**Calculated change in volume per atom and substitution energy for tantalum-doped crystals**

The numbers in this table are calculated, not measured: change in volume per atom and substitution energy for 10 tantalum-doped crystals, from r2SCAN+D3(BJ)-ATM runs in the unnamed plane-wave code.

```
crystal,crystal structure,defect,change in volume (%),substitution energy (eV)
Ge2SnO6,C2,"Ta-doped, cell of 36 atoms",2.4,-3.16
InN,wurtzite,"Ta-doped, cell of 36 atoms",0.6,-1.69
KNbO3,Amm2,"Ta-doped, cell of 40 atoms",-0.3,-0.73
LaVO4,P2_1/c,"Ta-doped, cell of 24 atoms",1.8,-0.67
NbSiC2,P3m1,"Ta-doped, cell of 32 atoms",0.0,-0.17
CaMoO4,I4_1/a,"Ta-doped, cell of 48 atoms",0.0,-0.04
SrMoO4,I4_1/a,"Ta-doped, cell of 24 atoms",0.2,0.18
CuInS2,I-42d,"Ta-doped, cell of 32 atoms",-0.6,1.02
BaSrZr2O6,I-42m,"Ta-doped, cell of 40 atoms",-0.7,2.50
Hf3Te2S4,P3m1,"Ta-doped, cell of 36 atoms",-1.2,2.60
```

In most cases the crystal with the larger change in volume per atom has the lower substitution energy. Not every pair follows it. For Ta-doped SrMoO4 the change in volume per atom is 0.2 % and for Ta-doped KNbO3 it is -0.3 %, but the substitution energy of Ta-doped SrMoO4 (0.18 eV) is higher than that of Ta-doped KNbO3 (-0.73 eV). The change in volume per atom runs from -1.2 % for Ta-doped Hf3Te2S4 up to 2.4 % for Ta-doped Ge2SnO6.